The table below lists the calculated maximum zone-centre phonon frequency without LO shift and mean nearest-neighbour distance of 17 crystals of space group P-3m1, obtained with SevenNet-l3i5 in SevenNet.

```
crystal     max. phonon at Γ, no LO shift (cm⁻¹)  mean nearest-neighbour distance (Å)
CrMo3N4                                   634.91                                 2.15
TiAl                                      346.58                                 2.80
ZrCrN2                                    436.74                                 2.16
Ce2TiO6                                   602.31                                 2.18
ScGaCu2O4                                 729.76                                 1.91
MgNb2Pb3O9                                798.42                                 2.14
Ir2Si3                                    325.15                                 2.44
Sr2ReGeO6                                 630.70                                 2.12
GaIn2Sb3                                  102.01                                 2.95
Hf2AlC3                                   663.14                                 2.27
KTlI2                                     100.36                                 3.58
Al2GaInO6                                 694.11                                 1.93
Co3Ni2Ag                                  347.90                                 2.49
FePt5                                     247.89                                 2.66
LuGa2BiO6                                 661.60                                 2.02
LuGa2InO6                                 641.35                                 2.01
HfNb2C3                                   585.26                                 2.27
```

The mean nearest-neighbour distance spans from 1.91 Å for ScGaCu2O4 up to 3.58 Å for KTlI2. There is a general trend for the mean nearest-neighbour distance to be smaller where the maximum zone-centre phonon frequency without LO shift is higher. Not every crystal follows this pattern. Compare Hf2AlC3 and Sr2ReGeO6, whose maximum zone-centre phonon frequency without LO shift values are 663.14 cm⁻¹ and 630.70 cm⁻¹, respectively. Although the maximum zone-centre phonon frequency without LO shift of Hf2AlC3 is higher, its mean nearest-neighbour distance (2.27 Å) is larger than that of Sr2ReGeO6 (2.12 Å).